### Films with (11-20) faces that contain sulfur: band gap and mean nearest-neighbour distance

We report the band gap and mean nearest-neighbour distance of 14 films with (11-20) faces that contain sulfur, calculated at the PBEsol level with VASP.

| crystal | crystal structure | film | band gap (eV) | mean nearest-neighbour distance (Å) |
|---|---|---|---|---|
| Sn2Pb3Se4S(11-20) | R3m | 8.5 Å | 0.821 | 2.76 |
| MgZn2CdS4(11-20) | R3m | 3.9 Å | 2.779 | 2.29 |
| CdHgS2(11-20) | R3m | 8.3 Å | 1.134 | 2.47 |
| Bi3Se2S(11-20) | P-3m1 | 4.5 Å | 0.000 | 2.63 |
| NiS(11-20) | R3m | 4.7 Å | 0.000 | 2.19 |
| CeTiS2(11-20) | R-3m | 3.7 Å | 0.000 | 2.44 |
| Mg3HgTe2S2(11-20) | P3m1 | 10.8 Å | 1.533 | 2.52 |
| SnPbSeS(11-20) | R3m | 8.4 Å | 0.891 | 2.70 |
| CdHgTeS(11-20) | R3m | 8.7 Å | 0.917 | 2.56 |
| Ge2TeS(11-20) | R3m | 10.0 Å | 0.545 | 2.50 |
| MgZn3CdS5(11-20) | R3m | 7.8 Å | 2.410 | 2.31 |
| MgCd3Te2S2(11-20) | R3m | 6.5 Å | 1.697 | 2.56 |
| Zn3HgS4(11-20) | P3m1 | 9.6 Å | 1.669 | 2.31 |
| HgPbTeS(11-20) | R3m | 9.6 Å | 1.124 | 2.65 |

Mean nearest-neighbour distances range from 2.19 Å for NiS(11-20) to 2.76 Å for Sn2Pb3Se4S(11-20). In this set, mean nearest-neighbour distance and band gap appear unrelated.